The table lists the formation energy, density of states near the Fermi level and density of 13 crystals that contain tin, all calculated with LDA in SIESTA 5.4.2.

| crystal | structure | formation energy (eV/atom) | DOS within 0.2 eV of the Fermi level (states/eV per atom) | density (g/cm³) |
|---|---|---|---|---|
| Cu2PdSn | Heusler | -0.1168 | 0.315 | 10.4 |
| CdSnAsP | R3m | -0.0292 | 0.081 | 5.3 |
| GeSn4C | Imm2 | 0.6160 | 0.308 | 6.1 |
| TiSnSe4 | P2/m | -0.7175 | 0.310 | 5.8 |
| Ge3Sn | R3m | 0.0423 | 0.059 | 5.5 |
| AgAuSn6Bi2 | P2 | -0.0115 | 0.395 | 9.3 |
| NiPt2Sn | P4/mmm | -0.3333 | 0.386 | 16.0 |
| Ge3Sn4Pb | P3m1 | 0.1075 | 0.136 | 6.1 |
| In5Sn | R32 | 0.0165 | 0.443 | 7.6 |
| MoSnTe4 | P-6m2 | -0.0483 | 0.393 | 7.5 |
| Si3Ge2SnC2 | Cm | 0.2966 | 0.239 | 4.9 |
| Zr3Sn | Pm-3n | -0.4298 | 1.384 | 7.7 |
| Mn6InSnC2 | P4/mmm | -0.0361 | 0.787 | 8.7 |

Crystals with a higher density of states near the Fermi level mostly had a higher density as well. The tendency did not hold for In5Sn and Cu2PdSn. In5Sn had a density of states near the Fermi level of 0.443 states/eV per atom and a density of 7.6 g/cm³, while Cu2PdSn had 0.315 states/eV per atom and 10.4 g/cm³, so the higher density of states near the Fermi level came with the lower density. Similar densities of states near the Fermi level did not mean similar densities. NiPt2Sn and MoSnTe4 had densities of states near the Fermi level of 0.386 states/eV per atom and 0.393 states/eV per atom but densities of 16.0 g/cm³ and 7.5 g/cm³.